Here are 10 films with (101) faces with their density of states near the Fermi level and surface energy, calculated with r2SCAN using VASP 6.6.1.

```json
[
  {"crystal": "Ba2LuCu3O6(101)", "crystal structure": "P4/mmm", "film": "10.9 Å", "DOS within 0.2 eV of the Fermi level (states/eV per atom)": 0.3, "surface energy (J/m²)": 1.031},
  {"crystal": "Th2Ag(101)", "crystal structure": "I4/mcm", "film": "6.8 Å", "DOS within 0.2 eV of the Fermi level (states/eV per atom)": 1.4, "surface energy (J/m²)": 1.262},
  {"crystal": "Ni2B(101)", "crystal structure": "I4/mcm", "film": "4.8 Å", "DOS within 0.2 eV of the Fermi level (states/eV per atom)": 0.5, "surface energy (J/m²)": 2.449},
  {"crystal": "Zr2Ir(101)", "crystal structure": "I4/mcm", "film": "4.3 Å", "DOS within 0.2 eV of the Fermi level (states/eV per atom)": 1.2, "surface energy (J/m²)": 1.795},
  {"crystal": "IrO2(101)", "crystal structure": "rutile", "film": "5.2 Å", "DOS within 0.2 eV of the Fermi level (states/eV per atom)": 0.5, "surface energy (J/m²)": 1.897},
  {"crystal": "BaRu2As2(101)", "crystal structure": "I4/mmm", "film": "11.8 Å", "DOS within 0.2 eV of the Fermi level (states/eV per atom)": 0.6, "surface energy (J/m²)": 1.324},
  {"crystal": "Nb2Ni(101)", "crystal structure": "I4/mcm", "film": "11.4 Å", "DOS within 0.2 eV of the Fermi level (states/eV per atom)": 1.1, "surface energy (J/m²)": 2.617},
  {"crystal": "Ti2Pd(101)", "crystal structure": "I4/mmm", "film": "14.7 Å", "DOS within 0.2 eV of the Fermi level (states/eV per atom)": 0.9, "surface energy (J/m²)": 2.196},
  {"crystal": "Nb8Au(101)", "crystal structure": "I4/mmm", "film": "6.4 Å", "DOS within 0.2 eV of the Fermi level (states/eV per atom)": 1.0, "surface energy (J/m²)": 2.484},
  {"crystal": "Th2Cu(101)", "crystal structure": "I4/mcm", "film": "11.1 Å", "DOS within 0.2 eV of the Fermi level (states/eV per atom)": 1.1, "surface energy (J/m²)": 1.289}
]
```

The highest surface energy belongs to Nb2Ni(101) (2.617 J/m²), while Ba2LuCu3O6(101) has the lowest (1.031 J/m²). As far as this table goes, knowing the surface energy tells you little about the density of states near the Fermi level. Ni2B(101) and Nb8Au(101) have nearly the same surface energy (2.449 J/m² and 2.484 J/m²), but clearly different values of the density of states near the Fermi level: 0.5 states/eV per atom against 1.0 states/eV per atom.